Computed values for crystals of three elements: formation energy and electron mean free path at 300 K

For 8 crystals of three elements we have calculated the formation energy and electron mean free path at 300 K with r2SCAN, using the unnamed plane-wave code, and the results are collected in the following table.

\begin{tabular}{lrrr}
\hline
crystal & structure & formation energy (eV/atom) & electron mean free path at 300 K (nm) \\
\hline
HfTiN2 & P4/mmm & -1.89 & 2.8 \\
Hf2CN & Pmmn & -1.59 & 11.8 \\
ScPdSi & P-62m & -1.02 & 4.4 \\
V2CN & P-6m2 & -0.87 & 5.6 \\
HfTiSi & P4/nmm & -0.78 & 3.7 \\
NiRuSi2 & P4mm & -0.47 & 8.2 \\
TiCu4Pt & F-43m & -0.30 & 15.5 \\
Ni6Cu2C & Fm-3m & 0.04 & 31.4 \\
\hline
\end{tabular}

The electron mean free path at 300 K spans a range from 2.8 nm for HfTiN2 up to 31.4 nm for Ni6Cu2C. A longer electron mean free path at 300 K mostly goes together with a higher formation energy in this table, although some crystals depart from this.

Exceptions exist, and Hf2CN and HfTiSi provide one. Although Hf2CN has the longer electron mean free path at 300 K of the two, 11.8 nm against 3.7 nm, its formation energy of -1.59 eV/atom is lower than that of HfTiSi, -0.78 eV/atom. The 3 crystals that contain carbon have a mean electron mean free path at 300 K of 16.3 nm, the others one of 6.9 nm.